**Crystals of three elements compared by minimum direct gaps**

The table lists the minimum direct gaps of 18 crystals of three elements, calculated with PBEsol in CP2K. All structures were first relaxed using PBE. Unlike the other columns, the mean atomic mass comes directly from the formula.

```
crystal   structure  mean atomic mass (u)  minimum direct gap (eV)
ZrHf3O8        Amm2                    63                    4.418
ZrHfO4         P2_1                    56                    3.722
ZrHfO4       P2_1/c                    56                    3.562
Zr3HfO8        Immm                    48                    3.550
Si4GeC5         R3m                    25                    3.029
MgTi2O5        Cmcm                    25                    2.846
ScNbO4         P2_1                    34                    2.689
SnSiO4        P-6m2                    35                    2.649
Si5PbC6        P31m                    35                    2.523
HfTiO4       I4_1md                    48                    2.482
AlInO3     P6_3/mmc                    38                    2.320
TaNbO5         Imma                    51                    2.008
SiGe5N8         I-4                    36                    1.985
Si7SnC8         R3m                    26                    1.917
TaVO5        Pmn2_1                    45                    1.825
Al5Sb4As       Imm2                    70                    0.859
TlAgSe         Pnma                   130                    0.500
AlGa4As5        I-4                    68                    0.326
```

No clear link between the minimum direct gap and the mean atomic mass can be seen here. ZrHf3O8 has the largest minimum direct gap in the table (4.418 eV) and AlGa4As5 the smallest (0.326 eV). Crystals that contain zirconium (4 of them) have an average minimum direct gap of 3.813 eV, and the others one of 1.997 eV.